### Crystals that contain tungsten, mean nearest-neighbour distance and elastic constant C33

Calculated values of the mean nearest-neighbour distance and elastic constant C33 follow for 8 crystals that contain tungsten. The method is MACE-MPA-0, and the program is MACE 0.3.16.

```
crystal            mean nearest-neighbour distance (Å)  C33 (GPa)
TiWSi2Ge2 (P4mm)                                  2.66        313
CrAlWC (P6_3mc)                                   2.18        379
WB2 (P6_3/mmc)                                    1.94        588
TaWCN (R3m)                                       2.14        440
MgWO4 (I4_1/amd)                                  1.85         96
AlW4C3 (P6_3/mmc)                                 2.21        383
Hf2V2WC5 (R-3m)                                   2.17        475
ReW2O9 (P-3m1)                                    1.91        287
```

Highest value of elastic constant C33: WB2, 588 GPa. Lowest value: MgWO4, 96 GPa. In this table, the elastic constant C33 and the mean nearest-neighbour distance show no clear relation.